For 6 point defects in crystals that contain magnesium, the maximum shift of a host atom, gap between filled and empty levels and defect formation energy were calculated with r2SCAN, using VASP, and are collected in the table that follows.

| crystal | crystal structure | defect | max. shift of a host atom (Å) | gap between filled and empty levels (eV) | defect formation energy (eV) |
|---|---|---|---|---|---|
| MgZn3O4 | Pmm2 | Zn-on-Mg antisite, cell of 32 atoms | 0.0 | 1.57 | 2.5 |
| Mg2SeS | Cm | Se-on-S antisite (site 1 of 3), cell of 36 atoms | 0.1 | 3.61 | 0.4 |
| MgZnSe2 | P3m1 | Zn vacancy (site 3 of 3), cell of 35 atoms | 0.2 | 0.03 | 4.1 |
| MgAlInO4 | Imma | Mg vacancy, cell of 27 atoms | 0.2 | 0.02 | 9.0 |
| MgCd3Se2S2 | Cmm2 | Cd interstitial, cell of 33 atoms | 0.4 | 0.93 | 2.8 |
| Mg2ZnO3 | P-3m1 | H interstitial, cell of 25 atoms | 0.4 | 0.00 | 3.6 |

The defect formation energy and the gap between filled and empty levels tend to move in opposite directions: where the defect formation energy is higher, the gap between filled and empty levels is mostly smaller. The tendency does not hold in every case. Compare the Zn vacancy in MgZnSe2 and the H interstitial in Mg2ZnO3: the former has the higher defect formation energy (4.1 eV against 3.6 eV), but its gap between filled and empty levels is larger (0.03 eV against 0.00 eV).

The defect energies are for neutral defects, with atoms exchanged with the pure elements.